# Fermi velocity, density of states near the Fermi level and formation energy for crystals of space group P-6m2

This table holds calculated Fermi velocity, density of states near the Fermi level and formation energy of 9 crystals of space group P-6m2. Method: PBE, program: Quantum ESPRESSO.

```
crystal,mean Fermi velocity (×10⁵ m/s),DOS within 0.2 eV of the Fermi level (states/eV per atom),formation energy (eV/atom)
Ni2CuPt,2.44,1.45,0.05
VWN2,4.30,0.49,-0.72
Cr2TeSe,3.28,0.49,-0.14
LiInAsCl,2.26,1.13,-0.41
TiWC2,6.02,0.37,-0.39
NaInPCl,1.93,1.23,-0.35
InAu2Sb,9.38,0.36,-0.16
Co3Cu,2.75,1.02,0.07
Ti2IN,2.22,0.80,-0.48
```

Where the density of states near the Fermi level is higher, the Fermi velocity is usually lower. Ni2CuPt does not fit this trend. Its density of states near the Fermi level is higher than that of Ti2IN (1.45 states/eV per atom against 0.80 states/eV per atom), yet its Fermi velocity is higher (2.44 ×10⁵ m/s against 2.22 ×10⁵ m/s). Of all crystals here, Ni2CuPt has the highest density of states near the Fermi level and InAu2Sb the lowest.